# Calculated maximum atomic spin moment and maximum gap near the Fermi level for point defects in crystals that contain scandium

This table holds maximum atomic spin moment and maximum gap near the Fermi level of 15 point defects in crystals that contain scandium, each computed with PBE using SIESTA. These calculations use structures previously relaxed with r2SCAN.

```
crystal	crystal structure	defect	max. spin moment of an atom (μB)	max. gap near the Fermi level (eV)
ScAlN2	Cm	Ti-doped, cell of 24 atoms	0.52	2.615
ScInCdO4	R3m	Cd vacancy, cell of 48 atoms	0.46	1.292
Sc3AlGa2N6	Cm	Ga vacancy (site 2 of 2), cell of 35 atoms	0.71	1.792
Sc2Ti2O7	C2/m	16.7% Mg	0.15	3.566
Y3ScO6	R3	Ca-doped, cell of 30 atoms	0.19	4.505
Y2Sc4O9	R3	Sc vacancy (5-fold site), cell of 59 atoms	0.47	2.727
LaScSi2O7	C2	Si vacancy, cell of 32 atoms	0.94	2.622
ScInSi2O7	C2	In interstitial, cell of 34 atoms	0.20	1.415
ScAlIn2O6	P-6m2	N-doped, cell of 30 atoms	0.70	1.458
ScAlO3	Pnma	25% Hf	0.29	4.599
Sc2AlGaO6	Cm	25% Mg	0.59	2.745
LuScSi2O7	C2	Cl-doped, cell of 33 atoms	0.59	4.479
ScAlGa2In2N6	Cm	C-doped, cell of 36 atoms	0.44	0.802
KMgScN2	P-4m2	Mg vacancy, cell of 39 atoms	0.30	1.328
YScSi2O7	C2	Li interstitial, cell of 34 atoms	0.45	4.854
```

The Li interstitial in YScSi2O7 has the largest maximum gap near the Fermi level (4.854 eV), C-doped ScAlGa2In2N6 the smallest (0.802 eV). In this set, the maximum atomic spin moment does not follow the maximum gap near the Fermi level in any clear way. Averaged over the 4 crystals that contain indium, the maximum gap near the Fermi level is 1.242 eV, against 3.257 eV for the remaining ones. For Ti-doped ScAlN2 and the Si vacancy in LaScSi2O7 the maximum gap near the Fermi level is close, 2.615 eV against 2.622 eV, while the maximum atomic spin moment clearly differs, 0.52 μB against 0.94 μB.